## Results for crystals of space group P3m1: lattice thermal conductivity at 300 K, band gap and formation energy

Listed below are 8 crystals of space group P3m1 with their lattice thermal conductivity at 300 K, band gap and formation energy, as obtained from r2SCAN calculations in VASP. Unlike the other columns, the mean atomic mass is determined by the composition alone and does not come from the calculations.

| crystal | lattice thermal conductivity at 300 K (W/(m K)) | band gap (eV) | formation energy (eV/atom) | mean atomic mass (u) |
|---|---|---|---|---|
| ZnBeHgS3 | 2.40 | 1.321 | −0.699 | 62 |
| Zn2CdTeSe2 | 4.34 | 0.299 | −0.660 | 88 |
| HgCdTe2 | 1.40 | 0.176 | −0.371 | 142 |
| Zn2BeTeSe2 | 16.95 | 1.873 | −0.734 | 71 |
| MgHgTe2 | 2.10 | 0.608 | −0.613 | 120 |
| MgZn2TeSe2 | 8.10 | 0.998 | −0.858 | 73 |
| MgCd2O3 | 13.27 | 0.661 | −1.704 | 50 |
| Mg2TeSe | 12.49 | 2.402 | −1.240 | 64 |

The highest lattice thermal conductivity at 300 K in the table is found for Zn2BeTeSe2 (16.95 W/(m K)), the lowest for HgCdTe2 (1.40 W/(m K)). In general, a higher lattice thermal conductivity at 300 K goes with a lower formation energy in this table, although the relation does not hold for every pair. An exception to this tendency is Zn2BeTeSe2: its lattice thermal conductivity at 300 K is higher than that of Mg2TeSe (16.95 W/(m K) against 12.49 W/(m K)), yet its formation energy is higher (−0.734 eV/atom against −1.240 eV/atom). When the table is divided into the 3 crystals that contain mercury and the rest, mean values of the lattice thermal conductivity at 300 K of 1.97 W/(m K) and 11.03 W/(m K) are found.